Minimum direct gaps computed for crystals that contain aluminium

Using VASP at the r2SCAN+rVV10 level, we obtain the minimum direct gaps for 13 crystals that contain aluminium. The table below summarizes them. We take the crystal structures from relaxations carried out beforehand with PBEsol. We derive the mean atomic mass from the formula alone, not from the calculations.

| crystal | minimum direct gap (eV) | mean atomic mass (u) |
|---|---|---|
| Li2AlGaO4 (C2/m) | 5.88 | 21.8 |
| AlBN2 (P3m1) | 5.59 | 16.5 |
| ScAlO3 (C2/m) | 5.05 | 24.0 |
| Al3B2N5 (R3m) | 4.49 | 17.3 |
| TaAlO4 (I-4m2) | 2.99 | 45.3 |
| LaLu2AlO6 (I4/m) | 2.95 | 61.2 |
| AlGaInN3 (Cmc2_1) | 1.81 | 42.3 |
| YAlB2N4 (P3m1) | 1.67 | 24.2 |
| GaAlSb2 (I-42d) | 1.24 | 85.1 |
| Al4SbAs2P (Pmm2) | 1.23 | 51.3 |
| AlGa2InAs4 (P-42m) | 0.93 | 72.6 |
| AlIn3SbP3 (Pmm2) | 0.90 | 73.3 |
| AlIn3N4 (Cm) | 0.75 | 53.4 |

The table shows a general tendency for the mean atomic mass to drop as the minimum direct gap grows. Compare GaAlSb2 with AlIn3N4. The minimum direct gap of GaAlSb2 is larger (1.24 eV against 0.75 eV), while its mean atomic mass is higher (85.1 u against 53.4 u). Another exception involves TaAlO4 and YAlB2N4. Although TaAlO4 has the larger minimum direct gap of the two, 2.99 eV compared with 1.67 eV, its mean atomic mass (45.3 u) is higher than that of YAlB2N4 (24.2 u). A mean minimum direct gap of 1.10 eV characterizes the 4 crystals that contain indium, compared with 3.45 eV for the others. For GaAlSb2 the minimum direct gap is 1.24 eV, for Al4SbAs2P it is 1.23 eV, almost the same. The mean atomic mass, in contrast, differs clearly: 85.1 u and 51.3 u.